### Density and volume per atom, crystals of two elements

For 20 crystals of two elements, density and volume per atom as calculated with PBE using VASP 6.6.1. Mean atomic mass comes from the formula alone.

| crystal | structure | density (g/cm³) | volume per atom (Å³) | mean atomic mass (u) |
|---|---|---|---|---|
| W6Cl | R-3 | 16.5 | 16.40 | 163 |
| Bi3O | Pm-3n | 10.3 | 25.79 | 161 |
| CsTa | P4/mmm | 8.2 | 31.64 | 157 |
| Ta4Al | Fmmm | 14.0 | 17.80 | 150 |
| Dy3Br | P6/mmm | 7.1 | 33.05 | 142 |
| NbTe7 | P-3m1 | 5.4 | 37.65 | 123 |
| Sr4Er | P-43m | 3.0 | 56.72 | 104 |
| Rb4Sb | Im-3m | 2.2 | 68.56 | 93 |
| GeSe2 | P6_3/mmc | 5.7 | 22.49 | 77 |
| GaAs2 | P4/mmm | 5.6 | 21.73 | 73 |
| SiGe3 | C222_1 | 4.5 | 22.84 | 61 |
| Ti5C | P-62m | 4.6 | 15.01 | 42 |
| Ti5C | F-43m | 4.4 | 15.86 | 42 |
| Fe3N2 | Pm-3m | 6.3 | 10.38 | 39 |
| OsH4 | Cmmm | 11.0 | 5.87 | 39 |
| Mg2C | Cmcm | 2.3 | 14.80 | 20 |
| LiF | P6/mmm | 2.4 | 8.97 | 13 |
| TiH5 | I4/mmm | 2.7 | 5.37 | 9 |
| Li5Be | P-62m | 0.8 | 16.09 | 7 |
| Li3H8 | R-3m | 0.6 | 6.91 | 3 |

W6Cl tops the table in density with 16.5 g/cm³, and Li3H8 comes last with 0.6 g/cm³. Where density is higher, mean atomic mass is mostly higher as well.

OsH4 and Sr4Er go against this. OsH4 has the higher density (11.0 g/cm³ against 3.0 g/cm³) but a lower mean atomic mass (39 u against 104 u). Density is mean atomic mass over volume per atom. Each atom of Sr4Er occupies 56.72 Å³, while in OsH4 it is only 5.87 Å³, so Sr4Er is less dense although its atoms are heavier.